### Mean nearest-neighbour distance and formation energy of crystals that contain gold

Calculations with PET-MAD-S 1.6 in UPET provide the mean nearest-neighbour distance and formation energy of 14 crystals that contain gold, which are given in the table below. Of the quantities listed, only the mean atomic mass is obtained from the formula rather than from the calculations.

| crystal | structure | mean nearest-neighbour distance (Å) | formation energy (eV/atom) | mean atomic mass (u) |
|---|---|---|---|---|
| Au4NF | I-4m2 | 2.1743 | 0.38 | 136.8 |
| CdAu2SiSe4 | I-4 | 2.4220 | −0.27 | 106.3 |
| AlCd2AuSe4 | I-42m | 2.4921 | −0.67 | 95.6 |
| BeAu | P2_13 | 2.5131 | −0.13 | 103.0 |
| Nb3Au | Pm-3n | 2.6895 | −0.12 | 118.9 |
| MgAl2AgAu2 | P-3m1 | 2.7030 | −0.37 | 96.7 |
| LiAuPd2 | Heusler | 2.7052 | −0.30 | 104.2 |
| CuAu3Bi4 | P2/m | 2.8198 | 0.03 | 186.3 |
| Cu2AuBi | F-43m | 2.8551 | 0.31 | 133.3 |
| Cd2CuAuPb2 | F222 | 2.8733 | 0.02 | 150.0 |
| CdAu4 | R-3m | 2.9056 | −0.04 | 180.1 |
| AgAu | R-3m | 2.9178 | −0.04 | 152.4 |
| La3Au4Sn4 | Immm | 2.9270 | −0.79 | 152.7 |
| Au5Sn | R32 | 2.9473 | 0.00 | 183.9 |

The mean nearest-neighbour distance ranges from 2.1743 Å for Au4NF to 2.9473 Å for Au5Sn. On the whole, the crystals with the higher mean atomic mass are also those with the larger mean nearest-neighbour distance. Not every pair follows this pattern. For Au4NF the mean atomic mass is 136.8 u and for MgAl2AgAu2 it is 96.7 u, so Au4NF has the higher mean atomic mass, yet the mean nearest-neighbour distance of Au4NF, 2.1743 Å, is smaller than the 2.7030 Å of MgAl2AgAu2.